# Effective electron mass and mean nearest-neighbour distance across sheets that contain bismuth

Here 10 sheets that contain bismuth appear with their effective electron mass and mean nearest-neighbour distance, each computed with PBEsol using Quantum ESPRESSO.

| crystal | electron mass (mₑ) | mean nearest-neighbour distance (Å) |
|---|---|---|
| NaBiCl4 | 0.59 | 2.71 |
| ScBiTe2S | 0.14 | 2.86 |
| BiSbTe2Se | 0.09 | 3.00 |
| LiBiBr4 | 0.37 | 2.78 |
| GeSnBi4S8 | 0.15 | 2.72 |
| AgBiCl4 | 0.54 | 2.69 |
| LiBiCl4 | 0.50 | 2.63 |
| BiSBr | 0.14 | 2.82 |
| GeSnBi4Te8 | 0.10 | 3.03 |
| GeSnBi4Se8 | 0.11 | 2.84 |

A larger mean nearest-neighbour distance tends to go with a smaller effective electron mass. NaBiCl4 and LiBiCl4 go against this tendency: NaBiCl4 has the larger mean nearest-neighbour distance (2.71 Å against 2.63 Å), yet its effective electron mass is larger (0.59 mₑ against 0.50 mₑ).